### Band gaps of crystals of three elements

The table contains 9 crystals of three elements together with their band gaps, which were calculated with evGW@r2SCAN in VASP 6.6.1. For the geometry, structures that had previously been relaxed with r2SCAN were used. No calculation was needed for the mean atomic mass, as it was obtained from the formula of each crystal.

| crystal | structure | mean atomic mass (u) | band gap (eV) |
|---|---|---|---|
| AlInP2 | Pmn2_1 | 50.9 | 2.5 |
| PtSnS4 | P-4m2 | 73.7 | 2.5 |
| In6BSb7 | R3 | 110.9 | 0.3 |
| Hf3SnS8 | P2 | 75.9 | 1.2 |
| MgV2O6 | C2/m | 24.7 | 6.0 |
| RbReO4 | I4_1/a | 55.9 | 8.4 |
| LiGaO2 | R3m | 27.2 | 3.9 |
| CaWO4 | I4_1/a | 48.0 | 7.1 |
| ZrSnS4 | P-4m2 | 56.4 | 2.1 |

When the crystals were compared, those with a higher mean atomic mass mostly had a smaller band gap. The trend was broken by RbReO4 and LiGaO2: although the mean atomic mass of RbReO4 (55.9 u) was higher than that of LiGaO2 (27.2 u), its band gap (8.4 eV) was larger than that of LiGaO2 (3.9 eV). At the top end, the band gap of RbReO4 was 8.4 eV. At the bottom end was In6BSb7, with a band gap of 0.3 eV.